A computational survey of maximum gap near the Fermi level and distance to the site's neighbours in point defects in crystals that contain tellurium

The following table summarizes calculated maximum gap near the Fermi level and distance to the site's neighbours for 9 point defects in crystals that contain tellurium. The calculations employed PBEsol as implemented in the unnamed code.

| crystal | crystal structure | defect | max. gap near the Fermi level (eV) | mean distance to neighbours (Å) |
|---|---|---|---|---|
| Ga3Te2Se | – | 25% Sb, sheet | 0.85 | 2.660 |
| AlAgTe2 | I-42d | Pb-doped, cell of 32 atoms | 0.69 | 3.070 |
| SnBi2Te4 | – | 25% I, sheet | 0.67 | 3.398 |
| TlAgTe | Pnma | As-doped, cell of 24 atoms | 0.29 | 2.620 |
| MgHgTe2 | I-42d | 25% Ag | 0.46 | 2.722 |
| NbAu3Te4 | P-43m | Bi-doped, cell of 32 atoms | 0.85 | 2.788 |
| GeSn4Te5 | I4 | Pb-doped, cell of 40 atoms | 0.30 | 3.159 |
| BaTe | rock salt | Sb-doped, cell of 32 atoms | 1.08 | 3.483 |
| Mg2InAgTe4 | I-42m | Sc-doped, cell of 40 atoms | 1.26 | 2.772 |

The maximum gap near the Fermi level ranges from 0.29 eV for As-doped TlAgTe to 1.26 eV for Sc-doped Mg2InAgTe4. For the crystals listed, the distance to the site's neighbours shows no evident dependence on the maximum gap near the Fermi level.